**Table of band gaps for crystals of two elements**

The following band gaps of 8 crystals of two elements were calculated with PySCF at the PBEsol0 level. Before these calculations, all structures had been relaxed with rev-vdW-DF2. Values of mean atomic mass come from the chemical formula rather than from the calculations.

```
crystal            band gap (eV)  mean atomic mass (u)
BN (R3m)                     6.0                 12.41
GaN (zinc blende)            3.3                 41.87
SnO (Pmn2_1)                 2.7                 67.35
WS2 (P6_3/mmc)               2.2                 82.65
Si3H (P-3m1)                 2.2                 21.32
WTe2 (P6_3/mmc)              1.9                146.35
HfS2 (P6_3/mmc)              1.4                 80.87
HfTe2 (P6_3/mmc)             0.0                144.56
```

The band gap of BN, 6.0 eV, is the largest band gap listed, while that of HfTe2, 0.0 eV, is the smallest band gap. Where the mean atomic mass is higher, the band gap is mostly smaller. The tendency does not hold for SnO and Si3H. With a higher mean atomic mass (67.35 u against 21.32 u), SnO still has a larger band gap (2.7 eV against 2.2 eV).